Table of distance to the site's neighbours and change in volume per atom for point defects in crystals that contain gallium

UPET calculations with PET-OMat-S gave the distance to the site's neighbours and change in volume per atom of the 7 point defects in crystals that contain gallium in the table.

```json
[
  {"crystal": "GaAl3N4", "crystal structure": "P3m1", "defect": "25% Si", "mean distance to neighbours (Å)": 1.86, "change in volume (%)": -0.861},
  {"crystal": "Ga5InAs4P2", "crystal structure": "P3m1", "defect": "Zn-doped, cell of 36 atoms", "mean distance to neighbours (Å)": 2.47, "change in volume (%)": -0.408},
  {"crystal": "GaInP2", "crystal structure": "R3m", "defect": "Cd-doped, cell of 28 atoms", "mean distance to neighbours (Å)": 2.54, "change in volume (%)": -0.041},
  {"crystal": "AlGa2AsP2", "crystal structure": "P3m1", "defect": "12.5% Sn", "mean distance to neighbours (Å)": 2.60, "change in volume (%)": 3.378},
  {"crystal": "AlGaIn3P5", "crystal structure": "R3m", "defect": "11.1% Pb", "mean distance to neighbours (Å)": 2.64, "change in volume (%)": 1.140},
  {"crystal": "GaFe6Bi", "crystal structure": "P-6m2", "defect": "Cu-doped, cell of 24 atoms", "mean distance to neighbours (Å)": 2.69, "change in volume (%)": 0.313},
  {"crystal": "TaGaP", "crystal structure": "P-62m", "defect": "11.1% As", "mean distance to neighbours (Å)": 2.69, "change in volume (%)": 1.466}
]
```

On the whole, the distance to the site's neighbours is larger for crystals whose change in volume per atom is larger. The tendency fails for AlGa2AsP2 with 12.5% Sn compared with Cu-doped GaFe6Bi. Its change in volume per atom is larger (3.378 % against 0.313 %), but its distance to the site's neighbours is smaller (2.60 Å against 2.69 Å).